### Computed formation energy, density and mean nearest-neighbour distance for crystals that contain selenium

For 8 crystals that contain selenium I ran PBE+D3(BJ) calculations in GPAW 26.7.0 to get the formation energy, density and mean nearest-neighbour distance. The values are in the table.

| crystal | structure | formation energy (eV/atom) | density (g/cm³) | mean nearest-neighbour distance (Å) |
|---|---|---|---|---|
| NaGaSe2 | P-6m2 | -0.2539 | 3.9 | 2.599 |
| Ti2Se3S | Cm | -1.2010 | 5.1 | 2.472 |
| Ga6Te4SeS | Cm | -0.4041 | 5.2 | 2.507 |
| TiVSe3S | Pm | -0.9643 | 5.4 | 2.434 |
| HfGeSeS3 | P3m1 | -0.9154 | 5.6 | 2.507 |
| TiPtTe2Se2 | Pm | -0.5892 | 8.0 | 2.578 |
| W2SeS3 | Pmc2_1 | -0.8624 | 8.3 | 2.427 |
| W3MoTe4Se4 | Pm | -0.3474 | 9.2 | 2.592 |

Where the mean nearest-neighbour distance is larger, the formation energy is usually higher too. The rule is not strict. One exception is Ti2Se3S: its mean nearest-neighbour distance is larger than that of W2SeS3 (2.472 Å against 2.427 Å), yet its formation energy is lower (-1.2010 eV/atom against -0.8624 eV/atom). Taking only the 5 crystals that contain sulfur, I get a mean formation energy of -0.8694 eV/atom. The others give -0.3968 eV/atom.